# A table of crystals of two elements with their mean nearest-neighbour distance, Debye temperature and bulk modulus

The table below lists the mean nearest-neighbour distance, Debye temperature and bulk modulus of 10 crystals of two elements, as calculated with PBE+D3(BJ) in SIESTA 5.4.2.

```
crystal             mean nearest-neighbour distance (Å)  elastic Debye temperature (K)  bulk modulus (GPa)
KBr (rock salt)                                    3.27                            181               17.95
LiBr (NiAs type)                                   2.70                            295               31.79
ZnSe (wurtzite)                                    2.47                            258               63.11
LiBr (zinc blende)                                 2.52                            165               22.30
CdSe (P3_221)                                      2.65                            195               27.73
MgO (rock salt)                                    2.12                            958              155.29
GaP (zinc blende)                                  2.37                            442               86.19
AlSb (zinc blende)                                 2.68                            288               55.86
AlAs (zinc blende)                                 2.47                            384               71.74
KCl (rock salt)                                    3.14                            248               21.55
```

On the whole, crystals with a higher Debye temperature also have a higher bulk modulus. The tendency does not hold in every case. Compare LiBr (NiAs type) and ZnSe: the former has the higher Debye temperature (295 K against 258 K), but its bulk modulus is lower (31.79 GPa against 63.11 GPa). For the 3 crystals that contain bromine, the mean bulk modulus amounts to 24.01 GPa, compared with 68.78 GPa for the remainder of the table.